### Calculated lattice parameter a and maximum zone-centre phonon frequency without LO shift across crystals of the CsCl type

We calculated the lattice parameter a and maximum zone-centre phonon frequency without LO shift of 13 crystals of the CsCl type. The method was MACE-MPA-0, and the program was MACE. The results fill the table below.

| crystal | a (Å) | max. phonon at Γ, no LO shift (cm⁻¹) |
|---|---|---|
| CsI | 4.6771 | 52.64 |
| KI | 4.3489 | 69.82 |
| AuW | 3.2306 | 95.11 |
| InGe | 3.5821 | 96.56 |
| NbRu | 3.1838 | 115.31 |
| TiAu | 3.2701 | 121.22 |
| SrMg | 4.1852 | 157.74 |
| ScRu | 3.2168 | 164.84 |
| CuAg | 3.1169 | 172.07 |
| TiZn | 3.1389 | 220.76 |
| AlCu | 2.9795 | 223.67 |
| NiSi | 2.8131 | 254.42 |
| MgTi | 3.3754 | 295.28 |

- There is a clear trend. A larger lattice parameter a tends to come with a lower maximum zone-centre phonon frequency without LO shift. A few crystals may break it.
- SrMg and AuW go against the trend. The lattice parameter a is 4.1852 Å for SrMg and 3.2306 Å for AuW. But the maximum zone-centre phonon frequency without LO shift is 157.74 cm⁻¹ for SrMg and 95.11 cm⁻¹ for AuW, so it is higher for SrMg.
- At the top for maximum zone-centre phonon frequency without LO shift stands MgTi, with 295.28 cm⁻¹. At the bottom stands CsI, with 52.64 cm⁻¹.
- NbRu and TiZn nearly match in lattice parameter a (3.1838 Å and 3.1389 Å). Their maximum zone-centre phonon frequency without LO shift values, 115.31 cm⁻¹ and 220.76 cm⁻¹, are far apart.